# Calculated values of gap between filled and empty levels, maximum atomic spin moment and change in volume per atom for point defects in crystals that contain phosphorus

The gap between filled and empty levels, maximum atomic spin moment and change in volume per atom shown in the table for 6 point defects in crystals that contain phosphorus are not measured but computed, using r2SCAN as implemented in the unnamed code.

| crystal | crystal structure | defect | gap between filled and empty levels (eV) | max. spin moment of an atom (μB) | change in volume (%) |
|---|---|---|---|---|---|
| CdSiP2 | I-42d | Fe-doped, cell of 40 atoms | 0.770 | 3.29 | −1.2 |
| InP | wurtzite | Nb-doped, cell of 36 atoms | 0.500 | 1.17 | −0.3 |
| CuPN2 | I-42d | Pt-doped, cell of 32 atoms | 0.455 | 0.51 | 1.9 |
| Mg2PN3 | Cmc2_1 | In-doped, cell of 48 atoms | 0.391 | 0.17 | 1.9 |
| CdGeP2 | I-42d | 6.25% Si | 0.124 | 0.24 | 0.6 |
| Na4HgP2 | R-3m | Ge-doped, cell of 28 atoms | 0.000 | 0.19 | 1.5 |

The two ends of the table in gap between filled and empty levels are Fe-doped CdSiP2, with 0.770 eV, and Ge-doped Na4HgP2, with 0.000 eV, the former having the largest gap between filled and empty levels and the latter the smallest gap between filled and empty levels. On the whole, the gap between filled and empty levels and the maximum atomic spin moment rise together: where the gap between filled and empty levels is larger, the maximum atomic spin moment is mostly larger too, with some exceptions. A counterexample is provided by In-doped Mg2PN3, whose gap between filled and empty levels of 0.391 eV is larger than the 0.124 eV of CdGeP2 with 6.25% Si, while its maximum atomic spin moment (0.17 μB) is nevertheless smaller than the 0.24 μB of CdGeP2 with 6.25% Si.